Crystals that contain cadmium: mean nearest-neighbour distance, bulk modulus and minimum optical phonon frequency

Here are 10 crystals that contain cadmium with their mean nearest-neighbour distance, bulk modulus and minimum optical phonon frequency. These values come from SevenNet-l3i5 calculations run in SevenNet 0.13.0. Keep in mind that the mean atomic mass comes from the formula, not from the calculations.

\begin{tabular}{lrrrr}
\hline
crystal & mean nearest-neighbour distance (Å) & bulk modulus (GPa) & mean atomic mass (u) & min. optical phonon at Γ (cm⁻¹) \\
\hline
Zn2CdSnO4 (C2/m) & 2.169 & 91 & 53.23 & -155.1 \\
Cd2FeAgTe4 (Cm) & 2.736 & 28 & 112.37 & 17.9 \\
Zn3Cd2Te2S3 (R3m) & 2.481 & 49 & 77.23 & 25.4 \\
CdPbSe2 (R-3m) & 2.945 & 58 & 119.39 & 42.8 \\
InCdAg2 (Pmm2) & 2.966 & 60 & 110.74 & 48.4 \\
La2CdCu2 (Cmmm) & 2.852 & 52 & 103.46 & 53.9 \\
CdPtPb (P4/nmm) & 2.881 & 72 & 171.56 & 54.5 \\
Zn4CdCuO6 (Cm) & 2.010 & 115 & 44.46 & 55.9 \\
Mg2ZnCdO4 (R3m) & 2.172 & 150 & 36.30 & 90.6 \\
ZnAl4CdO8 (F-43m) & 1.957 & 183 & 29.55 & 151.4 \\
\hline
\end{tabular}

There is a general tendency for the bulk modulus to be higher when the minimum optical phonon frequency is higher, but it is a tendency, not a strict rule. La2CdCu2 and Zn2CdSnO4 go against the trend. The minimum optical phonon frequency is higher for La2CdCu2 (53.9 cm⁻¹ versus -155.1 cm⁻¹), but the bulk modulus of La2CdCu2 (52 GPa) is lower than that of Zn2CdSnO4 (91 GPa). If you sort by minimum optical phonon frequency, ZnAl4CdO8 comes out on top with 151.4 cm⁻¹ and Zn2CdSnO4 at the bottom with -155.1 cm⁻¹. In the phonon table, a negative frequency is how an imaginary frequency is reported. An imaginary mode tells you that the structure is not stable in this form.